This table gathers the formation energy and effective electron mass of 19 crystals that contain germanium, all computed at the rVV10 level with the unnamed code.

| crystal | formation energy (eV/atom) | electron mass (mₑ) |
|---|---|---|
| Si3GeSn2C6 (P-62m) | 0.84 | 0.422 |
| Ge2TeSe (Pmc2_1) | -0.15 | 0.205 |
| Ge2BrN (Pmn2_1) | -0.19 | 0.437 |
| Ge4TeSe2S (Pm) | -0.24 | 0.238 |
| Ge4TeSeS2 (Pm) | -0.27 | 0.289 |
| Ge2SeS (P1) | -0.34 | 0.310 |
| Cr2SiGeSe6 (R3) | -0.39 | 1.251 |
| Ge2Sn2TeS5 (P2_1) | -0.42 | 0.900 |
| GeBi3SbS7 (P3m1) | -0.44 | 0.235 |
| Pd2SiGeS6 (Cm) | -0.54 | 0.452 |
| Ge3SnI8 (R-3m) | -0.75 | 0.295 |
| GeSnBr4 (P4/nmm) | -0.79 | 0.336 |
| ZnGe3O4 (Pmm2) | -1.19 | 0.796 |
| Sc2Ge2SeS4 (P3m1) | -1.21 | 0.346 |
| GeSnO2 (Cmc2_1) | -1.26 | 0.430 |
| Y3GeSbS7 (P3m1) | -1.49 | 0.390 |
| HfGe3Sn2O9 (P4mm) | -1.71 | 0.515 |
| SiGeSn2O8 (Immm) | -1.91 | 0.193 |
| GePbF4 (P2_1) | -2.37 | 1.130 |

- Of all the entries, Si3GeSn2C6 shows the highest formation energy and GePbF4 the lowest: 0.84 eV/atom against -2.37 eV/atom.
- The formation energy does not appear to follow the effective electron mass in any recognisable way here.
- Similar effective electron masses of 0.422 mₑ and 0.430 mₑ conceal a clear difference in formation energy between Si3GeSn2C6 and GeSnO2: 0.84 eV/atom compared with -1.26 eV/atom.
- A mean formation energy of -1.52 eV/atom is found for the 4 entries that contain oxygen, compared with -0.58 eV/atom for the rest.